## Bulk modulus and transverse speed of sound of crystals that contain nickel

Calculated bulk modulus and transverse speed of sound are given for 8 crystals that contain nickel. The calculations were done with SevenNet-0 in SevenNet. The mean atomic mass is not a result of the calculations. It follows from the formula.

```
crystal              structure  bulk modulus (GPa)  transverse speed of sound (km/s)  mean atomic mass (u)
Ni2PtRh2Ru                C2/m              257.34                               2.2                103.23
CoNi2Pt                   Pmm2              226.43                               2.4                 92.85
Nb5VNi2                  P-4m2              180.84                               2.2                 79.11
CoNiPt2Si4                  Pm              169.62                               2.1                 77.52
Co3Ni5Si3Ge5                Pm              149.92                               2.2                 57.35
CsNiF3        cubic perovskite               76.42                               2.5                 49.72
Al5Ni3Cu2                 C2/m              124.06                               2.6                 43.81
Al2Ni             antifluorite              126.71                               3.2                 37.55
```

Of all entries, the transverse speed of sound of Al2Ni is highest (3.2 km/s). That of CoNiPt2Si4 is lowest (2.1 km/s). When the crystals are compared, a higher transverse speed of sound is usually matched by a lower mean atomic mass. One exception is Ni2PtRh2Ru compared with CoNiPt2Si4: Ni2PtRh2Ru has the higher transverse speed of sound of the two (2.2 km/s against 2.1 km/s), yet its mean atomic mass is higher (103.23 u against 77.52 u). Of these crystals, 3 contain platinum. Their mean transverse speed of sound is 2.2 km/s. For the others, it is 2.5 km/s.

Calculations of this kind do not show whether all of these crystals can be made. Some of them exist only on paper.